### Calculated band gap, maximum zone-centre phonon frequency without LO shift and mean nearest-neighbour distance of crystals that contain tellurium

For 12 crystals that contain tellurium, the band gap, maximum zone-centre phonon frequency without LO shift and mean nearest-neighbour distance were calculated with PBE, using VASP 6.6.1, and are listed below. Unlike the other columns, the mean atomic mass comes directly from the formula.

```
crystal	band gap (eV)	mean atomic mass (u)	max. phonon at Γ, no LO shift (cm⁻¹)	mean nearest-neighbour distance (Å)
ZrSnTe (P4/nmm)	0.00	113	205	3.0218
Cd5Te2Se2S (R3m)	0.00	101	257	2.6880
Bi4TeSeO4 (C2/m)	0.00	111	400	2.5493
Rb2NiTe2 (Immm)	0.37	97	229	3.0147
Zn6Te2Se3S (P3m1)	0.34	76	300	2.4840
AgTe (zinc blende)	0.00	118	132	2.7409
Hg2TeS (P3m1)	0.00	140	220	2.6712
NaBiTe2 (P4/mmm)	0.00	122	178	3.1225
InAuTe2 (P3m1)	0.00	142	161	2.7912
MgCd2HgTe4 (Amm2)	0.34	120	239	2.8467
ZnCd2HgTe4 (P3m1)	0.16	125	172	2.7995
Cd4TeSe2S (Pm)	0.24	96	241	2.6492
```

Of all entries, Bi4TeSeO4 has the highest maximum zone-centre phonon frequency without LO shift (400 cm⁻¹) and AgTe the lowest maximum zone-centre phonon frequency without LO shift (132 cm⁻¹). In most cases, a higher mean atomic mass goes with a lower maximum zone-centre phonon frequency without LO shift. The tendency does not hold for Hg2TeS compared with AgTe. Although the mean atomic mass of Hg2TeS is higher, at 140 u against 118 u, its maximum zone-centre phonon frequency without LO shift of 220 cm⁻¹ is higher than the 132 cm⁻¹ of AgTe. Bi4TeSeO4 and Cd4TeSe2S form another exception. Of the two, Bi4TeSeO4 has the higher mean atomic mass, 111 u against 96 u, but its maximum zone-centre phonon frequency without LO shift of 400 cm⁻¹ is higher than the 241 cm⁻¹ of Cd4TeSe2S.